## Effective electron mass, effective hole mass, formation energy and band gap for a set of crystals that contain indium

This data set holds 7 crystals that contain indium with their effective electron mass, effective hole mass, formation energy and band gap, all calculated with r2SCAN+D3(BJ)-ATM using the unnamed plane-wave code.

| crystal | structure | electron mass (mₑ) | hole mass (mₑ) | formation energy (eV/atom) | band gap (eV) |
|---|---|---|---|---|---|
| In2Cu2SeS3 | C2 | 0.07 | 0.26 | -0.65 | 0.32 |
| CaInAsO | P6_3mc | 0.18 | 0.25 | -1.65 | 1.34 |
| In3BiTe5Se | Cm | 0.36 | 0.39 | -0.32 | 0.31 |
| AlGa5In2As8 | I-4m2 | 0.05 | 0.12 | -0.43 | 0.77 |
| Ga3In5Te2Se2S4 | P3m1 | 0.18 | 0.34 | -0.61 | 0.35 |
| AlIn5N6 | P31m | 0.08 | 0.25 | -0.37 | 0.63 |
| In4TeSeS2 | P3m1 | 0.14 | 0.35 | -0.62 | 0.62 |

The band gap ranged from 0.31 eV for In3BiTe5Se to 1.34 eV for CaInAsO. In most pairs of crystals, the one with the larger band gap had the smaller effective hole mass. In4TeSeS2 and In2Cu2SeS3 did not fit this. The band gap of In4TeSeS2 was larger (0.62 eV against 0.32 eV), but its effective hole mass, 0.35 mₑ, was larger than the 0.26 mₑ of In2Cu2SeS3.